### Distance to the site's neighbours, density of states near the Fermi level and change in volume per atom across point defects in crystals that contain silicon

We calculated distance to the site's neighbours, density of states near the Fermi level and change in volume per atom for 6 point defects in crystals that contain silicon with r2SCAN, using the unnamed plane-wave code. The table gives the results.

```
crystal     crystal structure                      defect  mean distance to neighbours (Å)  DOS within 0.4 eV of the Fermi level (states/eV per atom)  change in volume (%)
Mn5Si3               P6_3/mcm  Ga-doped, cell of 32 atoms                             2.59                                                      0.424                  17.0
NbReSi                  P-62m  Sb-doped, cell of 27 atoms                             2.68                                                      0.449                   3.5
CoPtSi2                Pmc2_1                    6.25% In                             2.63                                                      0.234                   2.0
W3MoSi4Ge4               I4mm                       5% In                             2.75                                                      0.164                   1.1
BaSi2               CdI2 type                    5.56% Na                             3.25                                                      0.286                  −0.5
Si6SnC                  P-42m   B-doped, cell of 32 atoms                             1.76                                                      0.185                  −2.7
```

Crystals with a larger change in volume per atom mostly have a higher density of states near the Fermi level. An exception: the change in volume per atom of Ga-doped Mn5Si3 is larger than that of Sb-doped NbReSi (17.0 % against 3.5 %), whereas its density of states near the Fermi level is lower (0.424 states/eV per atom against 0.449 states/eV per atom). The density of states near the Fermi level ranges from 0.164 states/eV per atom for W3MoSi4Ge4 with 5% In to 0.449 states/eV per atom for Sb-doped NbReSi.